The table holds calculated band gap, Poisson's ratio and maximum zone-centre phonon frequency without LO shift for 6 crystals that contain palladium. The method was vdW-DF-cx, and the program was SIESTA.

| crystal | band gap (eV) | Poisson's ratio | max. phonon at Γ, no LO shift (cm⁻¹) |
|---|---|---|---|
| AgAuPd2 (C2/m) | 0.000 | 0.357 | 207.7 |
| LiMgPdSn (F-43m) | 0.000 | 0.281 | 353.7 |
| ScPdAs (half-Heusler) | 0.475 | 0.341 | 227.0 |
| ScPdP (half-Heusler) | 0.581 | 0.353 | 265.0 |
| LiHfAlPd (F-43m) | 0.743 | 0.259 | 426.9 |
| LiZrAlPd (F-43m) | 0.792 | 0.255 | 419.6 |

As a rule, the Poisson's ratio is lower in the crystals whose maximum zone-centre phonon frequency without LO shift is higher. The rule is not strict. The trend fails for ScPdP and ScPdAs. Their maximum zone-centre phonon frequency without LO shift values are 265.0 cm⁻¹ and 227.0 cm⁻¹. Their Poisson's ratio values are 0.353 and 0.341. The Poisson's ratio of ScPdP is higher, although its maximum zone-centre phonon frequency without LO shift is higher. Take the 3 crystals that contain lithium. Their Poisson's ratio is 0.265 on average. The remaining crystals average 0.350. Of all the crystals, AgAuPd2 has the highest Poisson's ratio. It is 0.357. At the other end stands LiZrAlPd, with 0.255.